Results for crystals of space group P31m that contain tin: formation energy, mean nearest-neighbour distance and lattice parameter c

Listed here are formation energy, mean nearest-neighbour distance and lattice parameter c for 11 crystals of space group P31m that contain tin. They were obtained from calculations with UPET at the PET-OMat-S level.

| crystal | formation energy (eV/atom) | mean nearest-neighbour distance (Å) | c (Å) |
|---|---|---|---|
| MgZn3Sn2Se3S3 | -0.5985 | 2.506 | 7.684 |
| SiGe6Sn5 | 0.0432 | 2.576 | 7.073 |
| Mg2Zn3SnSe3S3 | -0.7757 | 2.480 | 7.058 |
| Si6GeSn5 | 0.1203 | 2.487 | 6.941 |
| SiGe2Sn | 0.0852 | 2.486 | 6.866 |
| Si5Ge4Sn3 | 0.1163 | 2.493 | 6.812 |
| Si2GeSn | 0.0882 | 2.451 | 6.763 |
| Si8GeSn3 | 0.1432 | 2.446 | 6.726 |
| Si6Ge5Sn | 0.0528 | 2.418 | 6.585 |
| Si5Sn | 0.0931 | 2.399 | 6.571 |
| Si5SnC6 | -0.0562 | 1.915 | 5.198 |

A larger lattice parameter c mostly goes with a larger mean nearest-neighbour distance in this set. A counterexample is Mg2Zn3SnSe3S3 against Si5Ge4Sn3: its lattice parameter c is larger (7.058 Å against 6.812 Å), but its mean nearest-neighbour distance of 2.480 Å is smaller than the 2.493 Å of Si5Ge4Sn3. Of the crystals listed, MgZn3Sn2Se3S3 has the largest lattice parameter c, at 7.684 Å, and Si5SnC6 the smallest, at 5.198 Å.